## Results for point defects in crystals that contain cobalt: density of states near the Fermi level and maximum atomic spin moment

We calculated the density of states near the Fermi level and maximum atomic spin moment of 10 point defects in crystals that contain cobalt with TPSS, using VASP. The results are collected in the table. Structural relaxation was done beforehand, with PBEsol.

| crystal | crystal structure | defect | DOS within 0.4 eV of the Fermi level (states/eV per atom) | max. spin moment of an atom (μB) |
|---|---|---|---|---|
| MnCo2Ge | Heusler | 25% V | 0.4 | 3.1 |
| Fe2Co3Ni3 | P-4m2 | 16.7% Al | 0.8 | 2.7 |
| CoNi | P4/mmm | 25% Fe | 1.0 | 2.6 |
| Fe7Co | Im-3m | Mn-doped, cell of 32 atoms | 0.8 | 2.3 |
| Co4PdPt3 | Cmmm | 16.7% Ni | 1.1 | 1.9 |
| Co2NiPt | Pmmm | 25% Zn | 1.1 | 1.7 |
| CoNi2Cu3 | P3m1 | 25% Ga | 0.8 | 1.7 |
| ZrCo2 | cubic Laves | Co-on-Zr antisite, cell of 24 atoms | 1.3 | 1.3 |
| CoNiO2 | R-3m | Bi-doped, cell of 28 atoms | 0.5 | 0.8 |
| Al4Co2NiIr | Pmmm | 25% Cu | 0.4 | 0.4 |

Of the crystals in the table, MnCo2Ge with 25% V has the largest maximum atomic spin moment (3.1 μB) and Al4Co2NiIr with 25% Cu the smallest (0.4 μB). The maximum atomic spin moment does not follow the density of states near the Fermi level in any clear way here.